### Net spin moment per atom, degree of spin polarisation near the Fermi level and density of states near the Fermi level computed for crystals of four elements

Calculated values of net spin moment per atom, degree of spin polarisation near the Fermi level and density of states near the Fermi level for 9 crystals of four elements follow. Method: PBE+rVV10L, program: VASP 6.6.1. All geometries come from a prior relaxation with PBE.

| crystal | structure | net moment per atom (μB) | degree of spin polarisation (%) | DOS within 0.2 eV of the Fermi level (states/eV per atom) |
|---|---|---|---|---|
| MnFe5Ge2Sn2 | Cm | 1.10 | 5.8 | 0.53 |
| Mn6CoIrN2 | Fm-3m | 0.94 | 5.8 | 1.25 |
| TiMnBiAs | P3m1 | 0.87 | 7.1 | 0.74 |
| TiMnSbAs | P3m1 | 0.83 | 8.7 | 0.69 |
| Mn6FeIrN2 | Fm-3m | 0.51 | 10.2 | 1.25 |
| Hf3VCN3 | Amm2 | 0.12 | 11.8 | 0.36 |
| HfTiFe2H2 | Amm2 | 0.08 | 13.1 | 0.76 |
| ZrTiFe2H2 | Amm2 | 0.10 | 17.7 | 0.76 |
| La2AlFeO6 | P4/mmm | 0.23 | 56.9 | 0.27 |

- Where the net spin moment per atom is larger, the degree of spin polarisation near the Fermi level is usually lower.
- Counterexample: La2AlFeO6, net spin moment per atom 0.23 μB, degree of spin polarisation near the Fermi level 56.9 %, against HfTiFe2H2, net spin moment per atom 0.08 μB, degree of spin polarisation near the Fermi level 13.1 %. The net spin moment per atom is larger for La2AlFeO6, the degree of spin polarisation near the Fermi level higher.
- The net spin moment per atom ranges from 0.08 μB for HfTiFe2H2 to 1.10 μB for MnFe5Ge2Sn2.
- For the remaining entries the mean net spin moment per atom is 0.13 μB, against 0.85 μB for the 5 that contain manganese.